The electron affinity, surface energy, ionisation energy and minimum direct gap of films that contain magnesium

The table lists the electron affinity, surface energy, ionisation energy and minimum direct gap of 7 films that contain magnesium. All values were calculated with PW91 in SIESTA 5.4.2.

| crystal | crystal structure | film | electron affinity (eV) | surface energy (J/m²) | ionisation energy (eV) | minimum direct gap (eV) |
|---|---|---|---|---|---|---|
| MgSe(11-20) | wurtzite | 10.5 Å | 3.467 | 0.458 | 6.3 | 2.8 |
| MgTe(11-20) | wurtzite | 16.0 Å | 3.259 | 0.317 | 5.9 | 2.6 |
| MgZnTe2(100) | Pmn2_1 | 6.7 Å | 2.994 | 0.302 | 5.5 | 2.5 |
| MgO(001) | rock salt | 8.4 Å | 1.369 | 1.014 | 5.1 | 3.8 |
| MgZnO2(11-20) | R-3m | 7.5 Å | 3.503 | 2.017 | 4.4 | 0.9 |
| Mg2ZnO3(001) | Immm | 4.5 Å | 3.206 | 2.385 | 3.6 | 0.4 |
| CaMg2Bi2(0001) | P-3m1 | 22.8 Å | 2.883 | 0.552 | 3.4 | 0.5 |

The ionisation energy and the minimum direct gap tend to rise together. A higher ionisation energy is mostly found with a larger minimum direct gap. One exception is MgTe(11-20) compared with MgO(001): MgTe(11-20) has the higher ionisation energy of the two (5.9 eV against 5.1 eV), yet its minimum direct gap is smaller (2.6 eV against 3.8 eV). The ionisation energy ranges from 3.4 eV for CaMg2Bi2(0001) to 6.3 eV for MgSe(11-20).